For 6 crystals of space group P2 that contain oxygen, the volume per atom, band gap and maximum atomic spin moment given below were obtained from PBE calculations performed with the unnamed plane-wave code.

| crystal | volume per atom (Å³) | band gap (eV) | max. spin moment of an atom (μB) |
|---|---|---|---|
| HfTiV2O8 | 11.981 | 0.0 | 0.86 |
| HfV2WO8 | 12.534 | 0.0 | 1.48 |
| HfTi2RuO8 | 12.440 | 0.0 | 1.08 |
| HfTi2MoO8 | 12.626 | 0.0 | 0.84 |
| HfNbV2O8 | 12.503 | 0.0 | 1.22 |
| HfV2MoO8 | 12.354 | 0.0 | 1.25 |

Within this set, the maximum atomic spin moment does not vary in any consistent way with the volume per atom.